Calculations with PBEsol in VASP gave formation energy and mean nearest-neighbour distance for 17 crystals that contain silicon. The results are listed below. The column for mean atomic mass is not a result of the calculations. It is taken from the formula.

```
crystal              mean atomic mass (u)  formation energy (eV/atom)  mean nearest-neighbour distance (Å)
CoNi7Si3Ge (Pm)                      52.2                     −0.5577                                 2.31
Si7Pb (Cm)                           50.5                      0.1853                                 2.38
HfSiGe2O8 (Pmmm)                     40.0                     −2.3515                                 1.88
TiTa2NbSi4 (Pmm2)                    76.9                     −0.4190                                 2.62
CoPt2RuSi4 (Pm)                      82.8                     −0.7211                                 2.35
LaSiO (R-3m)                         61.0                     −2.1877                                 2.39
Si6O (P-31c)                         26.4                      0.0749                                 2.26
InNiSi (I4mm)                        67.2                     −0.0290                                 2.53
ZrSiO4 (I4_1/amd)                    30.6                     −3.2629                                 1.72
HfVNiSi2 (I-4m2)                     68.9                     −0.5456                                 2.43
Co3Ni2Si10 (Immm)                    38.3                     −0.5692                                 2.30
SiGe2C3 (Cm)                         34.9                      0.4698                                 1.77
BaTiIr6Si4 (P6/mmm)                 120.9                     −0.5112                                 2.54
Si6GeSn4C (Pc)                       60.7                      0.2017                                 2.26
SiSnPb8 (Cm)                        180.4                      0.3272                                 2.85
Ni3PtSi8 (Pm-3m)                     49.7                     −0.4458                                 2.36
ZrNi2IrSi4 (Pm)                      64.1                     −0.6113                                 2.36
```

Crystals with a higher mean atomic mass mostly have a larger mean nearest-neighbour distance as well. Compare CoPt2RuSi4 and LaSiO. For CoPt2RuSi4, the mean atomic mass is 82.8 u, for LaSiO it is 61.0 u. So the mean atomic mass of CoPt2RuSi4 is higher. But the mean nearest-neighbour distance of CoPt2RuSi4, 2.35 Å, is smaller than that of LaSiO, 2.39 Å.